Below are the formation energy and magnetocrystalline anisotropy per volume of 8 crystals of three elements. The values come from PBEsol calculations done in the unnamed code, not from measurement.

```
crystal            formation energy (eV/atom)  magnetic anisotropy per volume, positive for an easy axis (MJ/m³)
Al3FeNi4 (Cmmm)                         -0.49                                                               -0.6
Al3Fe2Ni3 (Amm2)                        -0.45                                                                0.6
Fe6Si2B (P-62m)                         -0.41                                                                0.4
FeCo2Si (Heusler)                       -0.39                                                                0.0
MnCoGe (P6_3/mmc)                       -0.22                                                                0.0
FeCu3Se4 (P-43m)                        -0.20                                                                0.0
Mn4Co3Pd (P4/mmm)                        0.03                                                                0.5
Mn4Co3Ni (P4/mmm)                        0.04                                                                0.0
```

The formation energy does not follow the magnetocrystalline anisotropy per volume in any clear way in this set. The highest magnetocrystalline anisotropy per volume belongs to Al3Fe2Ni3, at 0.6 MJ/m³. The lowest belongs to Al3FeNi4, at -0.6 MJ/m³.